# Calculated mean nearest-neighbour distance, density of states near the Fermi level and density of crystals of space group P3m1

My calculations with PBE in CP2K 2026.2 gave the mean nearest-neighbour distance, density of states near the Fermi level and density of the 16 crystals of space group P3m1 shown in the table. I added the mean atomic mass for comparison. It is taken from the formula and is not an output of the calculations.

```
crystal	mean nearest-neighbour distance (Å)	DOS within 0.2 eV of the Fermi level (states/eV per atom)	density (g/cm³)	mean atomic mass (u)
VBC2	1.77	0.45	4.0	21
Si5C	2.14	0.08	2.5	25
NbVBC	1.98	0.47	6.5	42
Al2SbP3	2.42	0.28	3.1	45
SiGe2C	2.14	0.12	4.5	46
CaAl2GaAs	2.64	0.21	3.6	48
Al2GaNi2	2.44	0.28	5.7	48
Al2InBAs4	2.38	0.06	4.4	60
AlRu	2.59	0.61	7.3	64
TaVCN	2.15	0.66	10.6	64
SiSn2C	2.35	0.12	5.1	69
AlGa3Sb3As	2.62	0.04	4.9	85
Ta2GeSnC2	2.19	0.54	9.2	96
SiSn2Pb	2.71	0.16	5.8	118
NbWMo	2.77	0.49	12.5	124
PtTeSe	2.64	0.30	9.2	134
```

There is a rough trend in the table. The crystals with a larger mean nearest-neighbour distance usually also have a higher mean atomic mass. For CaAl2GaAs and Ta2GeSnC2, the relation is reversed. The mean nearest-neighbour distance of CaAl2GaAs is larger (2.64 Å against 2.19 Å), but its mean atomic mass is lower (48 u against 96 u).